Table of maximum gap near the Fermi level, distance to the site's neighbours and change in volume per atom for a set of germanium-doped crystals

For 15 germanium-doped crystals, the maximum gap near the Fermi level, distance to the site's neighbours and change in volume per atom have been calculated with r2SCAN, using the unnamed code. The results are collected in the table below.

```
crystal     crystal structure                                                               defect  max. gap near the Fermi level (eV)  mean distance to neighbours (Å)  change in volume (%)
Ba3ZnN2O               P4/mmm                                           Ge-doped, cell of 28 atoms                                 0.6                            2.204                   5.1
Ta2O5                    Cmmm  Ge-doped, +0.8% biaxial strain in the (001) plane, cell of 42 atoms                                 2.8                            1.937                  -0.7
TiSiN2O                    Cc                                           Ge-doped, cell of 30 atoms                                 2.9                            1.808                   1.5
CdS                  wurtzite                                           Ge-doped, cell of 36 atoms                                 1.0                            2.604                   0.5
GaIn2As3                 Imm2                                           Ge-doped, cell of 30 atoms                                 0.2                            2.535                   0.1
GaIn2P3                  Imm2                                           Ge-doped, cell of 30 atoms                                 1.0                            2.426                   0.7
Ga2CuAsSe2              I-4m2                                           Ge-doped, cell of 54 atoms                                 0.2                            2.382                   0.1
AlGaIn2P4                  Cm    Ge-doped, −2% biaxial strain in the (001) plane, cell of 32 atoms                                 1.2                            2.376                   0.6
Ti3PbO7                P2_1/m                                           Ge-doped, cell of 44 atoms                                 1.8                            2.313                  -1.0
HfSnO4                P-42_1m                                           Ge-doped, cell of 24 atoms                                 2.8                            1.938                  -3.3
GaP                      R-3m                                           Ge-doped, cell of 52 atoms                                 0.9                            2.405                  -0.1
In2S3                    R-3c                                           Ge-doped, cell of 30 atoms                                 0.5                            2.741                   3.8
Al3InO6                    R3                                           Ge-doped, cell of 40 atoms                                 3.6                            2.047                   1.7
ZnGa2O4                spinel                                           Ge-doped, cell of 28 atoms                                 1.4                            2.097                   3.0
AlGa2InAs4              P-4m2                                           Ge-doped, cell of 32 atoms                                 0.7                            2.515                  -0.3
```

A larger distance to the site's neighbours is, for the most part, accompanied by a smaller maximum gap near the Fermi level. This does not hold for Ge-doped CdS and Ge-doped Ga2CuAsSe2. The distance to the site's neighbours is 2.604 Å for Ge-doped CdS and 2.382 Å for Ge-doped Ga2CuAsSe2, while the maximum gap near the Fermi level is 1.0 eV and 0.2 eV, so the maximum gap near the Fermi level of Ge-doped CdS is larger. Taking separately the 7 crystals that contain oxygen, one obtains a mean maximum gap near the Fermi level of 2.3 eV. The other crystals give a mean of 0.7 eV.